This table covers 11 crystals of space group P-4m2. Its columns give the minimum direct gaps, computed with PBE0@PBE using GPAW 26.7.0. The atoms were not relaxed in these runs. That step had been done before, with r2SCAN. The mean atomic mass is given by the composition. The calculations do not produce it.

```
crystal   minimum direct gap (eV)  mean atomic mass (u)
Si3GeO8                     7.535                    24
Al2PN                       3.233                    25
Mg3CdO4                     3.910                    31
Zn3CdO4                     2.541                    47
Zr3HfO8                     6.900                    48
Zr3HfS8                     2.576                    59
Ga2AsP                      2.623                    61
GaInP2                      2.305                    62
TaBiO4                      3.393                    76
ZnCdSe2                     2.374                    84
Zr3HfSe8                    1.944                    90
```

- In the table, Si3GeO8 has the largest minimum direct gap. That value is 7.535 eV. At the other end sits Zr3HfSe8, with 1.944 eV.
- Put the minimum direct gap next to the mean atomic mass. Where the minimum direct gap is larger, the mean atomic mass is mostly lower.
- Compare TaBiO4 with Zn3CdO4. The minimum direct gap is 3.393 eV for TaBiO4 and 2.541 eV for Zn3CdO4. The mean atomic mass is 76 u for TaBiO4 and 47 u for Zn3CdO4. So here the trend breaks, since the mean atomic mass of TaBiO4 is higher.
- Look at the 5 crystals that contain oxygen. On average their minimum direct gap is 4.856 eV. For the rest it is 2.509 eV.